# Gap between filled and empty levels and maximum atomic spin moment of point defects in crystals that contain thallium

The table lists the gap between filled and empty levels and maximum atomic spin moment of 6 point defects in crystals that contain thallium. The values were calculated with LDA in CP2K 2026.2. The geometries come from an earlier relaxation with PBEsol.

| crystal | crystal structure | defect | gap between filled and empty levels (eV) | max. spin moment of an atom (μB) |
|---|---|---|---|---|
| TlAgGeF6 | F-43m | V-doped, cell of 36 atoms | 0.00 | 1.0 |
| TlPF6 | R-3m | Cd-doped, −1% biaxial strain in the (0001) plane, cell of 32 atoms | 0.23 | 1.0 |
| VTlO3 | Pbcm | H-doped, cell of 40 atoms | 0.43 | 0.9 |
| Al3Tl3SbAs2P3 | P31m | Tl vacancy (next to 3 P and 1 Sb), cell of 35 atoms | 0.00 | 0.6 |
| VTl3Se4 | I-43m | As-doped, cell of 32 atoms | 0.00 | 0.4 |
| Tl3AsS3 | R3m | Sn-doped, +1.6% biaxial strain in the (0001) plane, cell of 28 atoms | 0.02 | 0.3 |

No clear link between the gap between filled and empty levels and the maximum atomic spin moment appears in these data.